## Band gap, surface energy and mean nearest-neighbour distance for a set of films that contain indium

We calculated band gap, surface energy and mean nearest-neighbour distance for 12 films that contain indium. The method was PBEsol, and the program was the unnamed code.

```
crystal           crystal structure    film  band gap (eV)  surface energy (J/m²)  mean nearest-neighbour distance (Å)
ScGa2InN4(11-20)               P3m1   8.4 Å           1.32                  1.395                                1.962
Li2ScInO4(100)                I-4m2  10.6 Å           2.62                  0.866                                2.100
InN(110)                  rock salt   9.9 Å           0.00                  1.659                                2.242
Sc6In2O(111)                  Fm-3m   5.1 Å           0.00                  1.376                                2.403
AlInAs2(11-20)                  R3m  12.5 Å           0.98                  0.627                                2.489
InAs(10-10)                wurtzite  11.2 Å           0.58                  0.468                                2.605
In3Ru(100)                 P4_2/mnm  17.5 Å           0.00                  1.547                                2.655
In2SbAs(11-20)                  R3m   4.5 Å           1.25                  0.382                                2.664
Al2Ga3InSb6(010)                 Cm   6.6 Å           0.00                  0.603                                2.666
GaIn2Sb3(11-20)                P3m1   4.5 Å           1.03                  0.384                                2.698
InAu3Sb2(100)                I4/mmm   7.9 Å           0.00                  0.757                                2.764
InBi(010)                      Immm  12.4 Å           0.00                  0.348                                3.050
```

For the surface energy, InBi(010) marks the low end of the table and InN(110) the high end. The mean nearest-neighbour distance and the surface energy tend to move in opposite directions. In3Ru(100) and Li2ScInO4(100) go against the tendency. The mean nearest-neighbour distance is larger for In3Ru(100), at 2.655 Å against 2.100 Å. Its surface energy is still higher, at 1.547 J/m² against 0.866 J/m². InAu3Sb2(100) and InAs(10-10) form one more exception. InAu3Sb2(100) has the larger mean nearest-neighbour distance of the two, 2.764 Å against 2.605 Å. Its surface energy is higher all the same, 0.757 J/m² against 0.468 J/m². Consider In3Ru(100) and In2SbAs(11-20). Their mean nearest-neighbour distance is almost equal, at 2.655 Å and 2.664 Å. Their surface energy is not, at 1.547 J/m² and 0.382 J/m².